### Crystals of space group Pm that contain sulfur: density, lattice parameter b and mean nearest-neighbour distance

We report calculated density, lattice parameter b and mean nearest-neighbour distance for 18 crystals of space group Pm that contain sulfur. Calculations used PBE+D3(BJ) in VASP. The mean atomic mass is not a calculated quantity. It follows directly from the chemical formula.

| crystal | density (g/cm³) | b (Å) | mean nearest-neighbour distance (Å) | mean atomic mass (u) |
|---|---|---|---|---|
| TiWMo2S8 | 5.309 | 3.21 | 2.4057 | 57 |
| Ge4Te3S5 | 5.131 | 3.43 | 2.4997 | 69 |
| Ti4Te2Se5S | 5.510 | 3.49 | 2.5542 | 73 |
| WMo3Te2S6 | 6.627 | 3.23 | 2.4517 | 77 |
| NbW3SeS7 | 7.317 | 3.21 | 2.4223 | 79 |
| WSnSeS3 | 6.250 | 3.35 | 2.4645 | 80 |
| NbSnSe3S | 5.649 | 3.61 | 2.5692 | 80 |
| NbMo3Te3Se2S3 | 6.783 | 3.27 | 2.5126 | 85 |
| GeSnTe2S2 | 5.604 | 3.83 | 2.6578 | 85 |
| W2Mo2Se7S | 8.118 | 3.26 | 2.4988 | 95 |
| ZrTaW2Se6S2 | 7.915 | 3.36 | 2.5098 | 98 |
| TaWSe3S | 8.764 | 3.32 | 2.4977 | 106 |
| ZrHfTe2SeS | 6.811 | 3.77 | 2.6893 | 106 |
| W4Te3S5 | 8.859 | 3.28 | 2.4897 | 107 |
| Hf2Sn2Te4SeS3 | 6.441 | 3.76 | 2.6684 | 107 |
| Bi2SeS2 | 7.046 | 4.06 | 2.7963 | 112 |
| ReW3Te4S4 | 8.950 | 3.32 | 2.5371 | 115 |
| Cd2Hg2Te3S | 6.671 | 4.51 | 2.6904 | 130 |

For the subset of 9 crystals that contain tungsten, the mean lattice parameter b is 3.28 Å. For the remaining crystals it is 3.75 Å. A larger lattice parameter b is mostly accompanied by a larger mean nearest-neighbour distance. Compared with NbMo3Te3Se2S3, WSnSeS3 has a larger lattice parameter b (3.35 Å against 3.27 Å), while its mean nearest-neighbour distance is smaller (2.4645 Å against 2.5126 Å).